The table that follows gathers 14 crystals that contain titanium together with their maximum atomic spin moments. The values are not measured but calculated, with BLYP as implemented in SIESTA. Before these calculations, I relaxed the structures with a different method, r2SCAN. The column of mean atomic masses stands apart from the others: its values follow from the composition alone.

<table>
<tr><th>crystal</th><th>mean atomic mass (u)</th><th>max. spin moment of an atom (μB)</th></tr>
<tr><td>Ti2CoW (P4/mmm)</td><td>84.63</td><td>0.04</td></tr>
<tr><td>TiCrAgS4 (Imma)</td><td>48.00</td><td>2.79</td></tr>
<tr><td>Ti2Cr2CuAgS8 (Imm2)</td><td>44.83</td><td>2.75</td></tr>
<tr><td>Ti2TaRuO8 (Pmmm)</td><td>42.15</td><td>0.86</td></tr>
<tr><td>TiCrCuS4 (Imma)</td><td>41.66</td><td>2.71</td></tr>
<tr><td>Ti2TaNbO8 (Pmmm)</td><td>41.47</td><td>0.35</td></tr>
<tr><td>Ti2TaVO8 (Pmmm)</td><td>37.97</td><td>1.47</td></tr>
<tr><td>HfTi2VO8 (Pm)</td><td>37.76</td><td>0.98</td></tr>
<tr><td>Ti2FeRuO6 (Cm)</td><td>34.86</td><td>3.58</td></tr>
<tr><td>TiNbO4 (I-4m2)</td><td>34.13</td><td>0.45</td></tr>
<tr><td>YSc2TiO6 (R32)</td><td>32.27</td><td>0.89</td></tr>
<tr><td>Ti2CoNiO6 (R3)</td><td>30.94</td><td>2.49</td></tr>
<tr><td>TiNiO3 (R-3)</td><td>30.91</td><td>1.51</td></tr>
<tr><td>TiMnO3 (R3c)</td><td>30.16</td><td>4.26</td></tr>
</table>

I can see no clear relation between mean atomic mass and maximum atomic spin moment in this table. I have separated the 3 crystals that contain sulfur from the rest. Their mean maximum atomic spin moment is 2.75 μB, against 1.53 μB for the others.